We used SIESTA 5.4.2 with vdW-DF-cx to calculate the minimum direct gaps of 6 crystals that contain oxygen. The table shows the values. We took the structures from earlier relaxations with PBE. The mean atomic mass needs no calculation. It follows from the formula.

| crystal | structure | mean atomic mass (u) | minimum direct gap (eV) |
|---|---|---|---|
| TaIrO4 | P2_1/c | 72.86 | 0.768 |
| Mg2SiSnO6 | Cm | 29.14 | 2.287 |
| GaInO3 | R32 | 46.51 | 1.503 |
| ZrTi3O8 | C222 | 30.23 | 2.228 |
| CO2 | C222_1 | 14.67 | 6.777 |
| CaZrO3 | R-3 | 35.86 | 4.769 |

The minimum direct gap tends to fall as the mean atomic mass rises. CaZrO3 and Mg2SiSnO6 go against this tendency. The mean atomic mass of CaZrO3 is higher (35.86 u against 29.14 u), yet its minimum direct gap is larger (4.769 eV against 2.287 eV). The minimum direct gap is largest for CO2 and smallest for TaIrO4.